This table gives calculated values of the maximum instantaneous d-shell moment and maximum lasting d-shell moment for 9 crystals that contain manganese. The calculations used PBEsol+DMFT as implemented in w2dynamics. The calculations start from structures that had already been relaxed with PBEsol. The DMFT results are for the paramagnetic state at 600 K. The mean atomic mass requires no calculation beyond the formula, so it is not a computed result.

| crystal | max. instantaneous moment of a d shell (μB) | max. lasting moment of a d shell (μB) | mean atomic mass (u) |
|---|---|---|---|
| SrMnBi2 (I4/mmm) | 4.696 | 4.66 | 140.13 |
| MnPd5 (Cmmm) | 4.174 | 4.09 | 97.84 |
| MnIn2AgS4 (I-42m) | 4.158 | 4.09 | 65.09 |
| MnCo5Pt2 (I4/mmm) | 3.540 | 3.31 | 92.47 |
| MnZn4Sn (R3m) | 3.447 | 3.29 | 72.53 |
| MnN (I4/mmm) | 3.540 | 3.29 | 34.47 |
| MnCo2Si (Heusler) | 3.479 | 3.27 | 50.22 |
| Mn4GaCo2Si (P-4m2) | 3.068 | 2.72 | 54.43 |
| MnFeCo2Ni (Fmm2) | 2.569 | 1.73 | 57.47 |

Of the crystals in the table, SrMnBi2 has the largest maximum instantaneous d-shell moment at 4.696 μB, and MnFeCo2Ni has the smallest, at 2.569 μB. As a rule, the crystals with the larger maximum instantaneous d-shell moment are also those whose maximum lasting d-shell moment is larger. One counterexample is MnCo2Si, whose maximum instantaneous d-shell moment of 3.479 μB is larger than that of MnZn4Sn (3.447 μB), although its maximum lasting d-shell moment, 3.27 μB, is smaller than the 3.29 μB of MnZn4Sn.